# Films that contain arsenic: calculated maximum atomic spin moment and work function

The table below collects the calculated maximum atomic spin moment and work function of 16 films that contain arsenic, obtained with PBEsol in Quantum ESPRESSO.

```
crystal,crystal structure,film,max. spin moment of an atom (μB),work function (eV)
CdCoAs(100),P4/nmm,8.0 Å,0.00,4.434
SrCo2As2(101),I4/mmm,7.4 Å,0.00,4.060
BaCo2As2(101),I4/mmm,11.1 Å,0.26,4.091
BaCoNiAs2(100),I-4m2,4.0 Å,0.61,4.333
BaFe2AsP(100),I4mm,3.8 Å,2.06,4.267
RbFe2As2(101),I4/mmm,3.6 Å,2.08,4.210
KFe2As2(101),I4/mmm,7.1 Å,2.12,3.960
Fe2Ni2AsP(11-20),R-3m,7.4 Å,2.25,4.696
Mn3AsP2(100),–,"8 Å, As at the surface",2.29,4.737
Mn4AsP3(100),–,"10 Å, As at the surface",2.30,4.722
Fe2AsI(11-20),P-6m2,3.7 Å,2.37,4.253
BaCr2As2(101),I4/mmm,7.6 Å,2.97,4.086
MnAs(100),Pnma,5.4 Å,2.99,4.700
Mn3CuAs2(100),–,"7 Å, Cu at the surface",3.13,4.441
MnAsO3(11-20),R3m,8.2 Å,3.21,5.249
BaNbMnAs2(100),I-4m2,6.0 Å,3.22,3.437
```

Although CdCoAs(100) and Mn3CuAs2(100) are almost alike in work function, at 4.434 eV and 4.441 eV, their maximum atomic spin moments of 0.00 μB and 3.13 μB are clearly apart. No clear connection between the work function and the maximum atomic spin moment appears in these data. Averaged over the 4 crystals that contain cobalt, the maximum atomic spin moment comes to 0.22 μB, while the others average 2.58 μB.